# Crystals that contain iron: density of states near the Fermi level, maximum atomic spin moment and degree of spin polarisation near the Fermi level

The values of density of states near the Fermi level, maximum atomic spin moment and degree of spin polarisation near the Fermi level shown here for 10 crystals that contain iron were obtained from calculations with WC, run in FLEUR. The calculations start from structures that had previously been relaxed with PBEsol. The mean atomic mass depends only on the formula of a crystal and is therefore not part of the calculated results.

```
crystal      structure  DOS within 0.2 eV of the Fermi level (states/eV per atom)  max. spin moment of an atom (μB)  mean atomic mass (u)  degree of spin polarisation (%)
AlFe2Mo        Heusler                                                      0.923                             0.449                    59                            81.91
Sc3FeC4           Immm                                                      0.371                             0.570                    30                             5.35
FeB2            P6/mmm                                                      0.645                             0.614                    26                            47.57
GaFe3         P6_3/mmc                                                      0.807                             2.122                    59                            19.49
Sr2MnFeO6       P4/mmm                                                      0.236                             2.737                    38                            22.79
FePt            P4/mmm                                                      0.637                             2.837                   125                            33.33
FePd            P4/mmm                                                      0.637                             2.934                    81                            56.12
Fe2Ni2PdPt3       Cmmm                                                      0.889                             3.110                   115                            51.90
FeCuPt2         P4/mmm                                                      0.751                             3.156                   127                            58.33
MnFeCoPd          P4mm                                                      0.766                             3.425                    69                            51.71
```

The maximum atomic spin moment ranges from 0.449 μB for AlFe2Mo to 3.425 μB for MnFeCoPd. In most pairs of crystals, the one with the larger maximum atomic spin moment also has the higher mean atomic mass.

The tendency does not hold for MnFeCoPd and FePt. Although the maximum atomic spin moment of MnFeCoPd is larger (3.425 μB compared with 2.837 μB), its mean atomic mass of 69 u is lower than the 125 u of FePt. Likewise, FeB2 has the larger maximum atomic spin moment when set against AlFe2Mo, at 0.614 μB versus 0.449 μB, while its mean atomic mass, at 26 u, is lower than the 59 u of AlFe2Mo.